Maximum gap near the Fermi level, outward shift of the neighbours and maximum shift of a host atom of aluminium vacancies

For 13 aluminium vacancies, the maximum gap near the Fermi level, outward shift of the neighbours and maximum shift of a host atom were calculated with LDA in VASP 6.6.1 and are given in the table.

```
crystal     crystal structure                                                                               defect  max. gap near the Fermi level (eV)  mean outward shift of neighbours (Å)  max. shift of a host atom (Å)
AlSb                 wurtzite              Al vacancy, +2.25% biaxial strain in the (0001) plane, cell of 35 atoms                                0.47                                 −0.21                            0.3
Al6As5P                  P3m1                                           Al vacancy (site 1 of 6), cell of 35 atoms                                0.66                                 −0.28                            0.3
Al6Sb2As3P               Pmm2                                           Al vacancy (site 1 of 6), cell of 23 atoms                                0.74                                 −0.13                            0.3
Al4AsP3                  Amm2  Al vacancy (next to 4 P), −1.2% biaxial strain in the (001) plane, cell of 31 atoms                                0.84                                 −0.13                            0.2
AlGa2AsP2                P3m1                                                         Al vacancy, cell of 23 atoms                                0.98                                 −0.25                            0.3
Al2AsP                   P3m1                                  Al vacancy (next to 3 As and 1 P), cell of 31 atoms                                1.06                                 −0.08                            0.2
AlInS3               P6_3/mmc                                                         Al vacancy, cell of 29 atoms                                1.17                                 −0.03                            0.1
AlGa2P3                  P3m1                                                         Al vacancy, cell of 23 atoms                                1.29                                 −0.16                            0.2
Al2GaInO6                  Cm                                           Al vacancy (site 2 of 2), cell of 29 atoms                                2.49                                  0.19                            0.4
AlGaO3                   C2/m                                                         Al vacancy, cell of 29 atoms                                3.35                                  0.19                            0.3
AlN                  wurtzite                                                         Al vacancy, cell of 35 atoms                                3.66                                  0.19                            0.2
ScAlO3                    R-3                                                         Al vacancy, cell of 39 atoms                                4.12                                  0.22                            0.3
Al2O3                    C2/m                                           Al vacancy (6-fold site), cell of 29 atoms                                4.94                                  0.20                            0.4
```

Crystals with a larger maximum gap near the Fermi level tend to have a larger outward shift of the neighbours. The tendency does not hold for the Al vacancy in AlGa2AsP2 and the Al vacancy in Al6Sb2As3P. Although the Al vacancy in AlGa2AsP2 has a larger maximum gap near the Fermi level, 0.98 eV against 0.74 eV, its outward shift of the neighbours of −0.25 Å is smaller than the −0.13 Å of the Al vacancy in Al6Sb2As3P. The values of outward shift of the neighbours span from 0.22 Å for the Al vacancy in ScAlO3 down to −0.28 Å for the Al vacancy in Al6As5P. For the 4 crystals that contain oxygen, the mean outward shift of the neighbours is 0.20 Å, against −0.12 Å for the rest.